For 12 crystals of space group P4/mmm, the Fermi velocities were calculated with r2SCAN in VASP 6.6.1 and are given in the table. Before these calculations, each structure was relaxed with PBEsol. No calculation lies behind the mean atomic mass. The formula fixes it.

\begin{tabular}{lrr}
\hline
crystal & mean Fermi velocity (×10⁵ m/s) & mean atomic mass (u) \\
\hline
CoNiO2 & 1.9 & 37.4 \\
MgTiPd2 & 3.7 & 71.3 \\
CoNiSi2 & 4.2 & 43.4 \\
Mn2ZnNi & 4.8 & 58.5 \\
NbVC2 & 5.3 & 42.0 \\
ScAlAs2 & 6.6 & 55.4 \\
Al3Rh & 7.5 & 46.0 \\
HfNbC2 & 7.7 & 73.9 \\
Al2CuRh & 7.7 & 55.1 \\
TiTaCN & 8.3 & 63.7 \\
HfNbN2 & 8.7 & 74.9 \\
ZrTaN2 & 9.5 & 75.0 \\
\hline
\end{tabular}

Of all entries, ZrTaN2 has the highest Fermi velocity, at 9.5 ×10⁵ m/s, and CoNiO2 the lowest, at 1.9 ×10⁵ m/s. Crystals with a higher Fermi velocity mostly have a higher mean atomic mass as well. Al3Rh goes against this: its Fermi velocity is higher than that of MgTiPd2 (7.5 ×10⁵ m/s against 3.7 ×10⁵ m/s), yet its mean atomic mass is lower (46.0 u against 71.3 u). For the 3 crystals that contain nickel, the mean Fermi velocity is 3.6 ×10⁵ m/s, against 7.2 ×10⁵ m/s for the others.